Films that contain osmium, electron affinity, surface energy, minimum direct gap and ionisation energy

Below are the electron affinity, surface energy, minimum direct gap and ionisation energy for 6 films that contain osmium. I computed every value with PBEsol in VASP 6.6.1.

```
crystal,crystal structure,film,electron affinity (eV),surface energy (J/m²),minimum direct gap (eV),ionisation energy (eV)
Mg2OsH6(111),Fm-3m,7.6 Å,2.016,0.5,3.1,5.2
OsS2(001),Pa-3,8.4 Å,4.378,1.6,0.5,4.9
SrCaOsH6(110),F-43m,7.8 Å,2.200,0.8,1.8,4.0
OsP2(010),Pnnm,17.7 Å,4.926,2.2,0.7,5.5
OsSbSe(010),P2_1/c,12.6 Å,4.580,1.3,0.4,4.8
OsSe2(001),Pa-3,8.9 Å,4.543,1.4,0.3,4.8
```

The surface energy of OsP2(010), 2.2 J/m², is the highest surface energy here, while that of Mg2OsH6(111), 0.5 J/m², is the lowest surface energy. I see a tendency for the electron affinity to be larger where the surface energy is higher. Compare OsS2(001) and OsSbSe(010). The surface energy of OsS2(001) is higher (1.6 J/m² against 1.3 J/m²), and still its electron affinity is smaller (4.378 eV against 4.580 eV).